Computed formation energy and mean nearest-neighbour distance in crystals that contain iodine

Here are the formation energy and mean nearest-neighbour distance I got for 14 crystals that contain iodine. All values were calculated in VASP 6.6.1 with rev-vdW-DF2.

| crystal | structure | formation energy (eV/atom) | mean nearest-neighbour distance (Å) |
|---|---|---|---|
| K2ICl | Amm2 | -1.8461 | 3.196 |
| Ti2I3Cl3 | Amm2 | -1.4560 | 2.551 |
| Mg3ZnI8 | P-3m1 | -1.2332 | 2.897 |
| ScInAsI | P-6m2 | -0.6688 | 2.755 |
| Ru2I3Cl3 | Amm2 | -0.5359 | 2.498 |
| NiICl | R3m | -0.5302 | 2.539 |
| SbAsS2I2 | P2_1/m | -0.4574 | 2.625 |
| HgI | I4/mmm | -0.4451 | 2.735 |
| CoIBr | R3m | -0.3675 | 2.616 |
| TaInPI | P3m1 | -0.2851 | 2.617 |
| Cd2Si2As3I3 | Cm | -0.1722 | 2.683 |
| Ag2PbAsI | P3m1 | -0.1425 | 2.755 |
| SiTeI2 | C2/m | -0.1212 | 2.655 |
| In4IN | P3m1 | 0.0452 | 2.849 |

In4IN had the highest formation energy in the table (0.0452 eV/atom), and K2ICl had the lowest formation energy (-1.8461 eV/atom). There was no clear trend between the formation energy and the mean nearest-neighbour distance in this set.